**The electron affinity and ionisation energy of sheets that contain bismuth**

We look at the electron affinity and ionisation energy of 17 sheets that contain bismuth. The numbers are calculated, not measured. The method is PBEsol, and the program is GPAW 26.7.0. Structure relaxation was done separately, with PBE.

```
crystal,electron affinity (eV),ionisation energy (eV)
VBiBr6,5.428,5.5
In2BiSbTe6,5.180,5.3
BiSbSe3,5.162,5.7
BiAsTeSe2,5.030,5.6
Bi4Te2Se3S,4.993,5.7
BiSbTeSe2,4.939,5.7
MnBiSbS4,4.878,5.4
GeBiSbSe4,4.876,5.6
MnBiSbSe4,4.772,5.1
Bi2Sb2Te3SeS2,4.697,5.3
BiSbTe3,4.558,5.3
BiSb3Te6,4.519,5.2
BaBiS2F,4.428,5.3
GeBiSbTe3Se,4.427,5.1
GeBi2Te4,4.351,5.3
GeBiSbTe4,4.328,5.1
Bi2S2O,4.083,5.1
```

Of all crystals in the table, VBiBr6 has the largest electron affinity, at 5.428 eV. The smallest electron affinity belongs to Bi2S2O, at 4.083 eV. The electron affinity and the ionisation energy tend to go together. A larger electron affinity mostly comes with a higher ionisation energy. An exception appears with In2BiSbTe6 and GeBiSbSe4. Of the two, In2BiSbTe6 has the larger electron affinity: 5.180 eV versus 4.876 eV. Its ionisation energy, however, is lower: 5.3 eV versus 5.6 eV. We see the same break with MnBiSbSe4 and GeBi2Te4. For MnBiSbSe4, the electron affinity is 4.772 eV. For GeBi2Te4, it is 4.351 eV. So MnBiSbSe4 has the larger electron affinity of the two. Still, its ionisation energy is lower: 5.1 eV for MnBiSbSe4 and 5.3 eV for GeBi2Te4. The 4 crystals that contain germanium have a mean electron affinity of 4.495 eV. The others have a mean of 4.821 eV.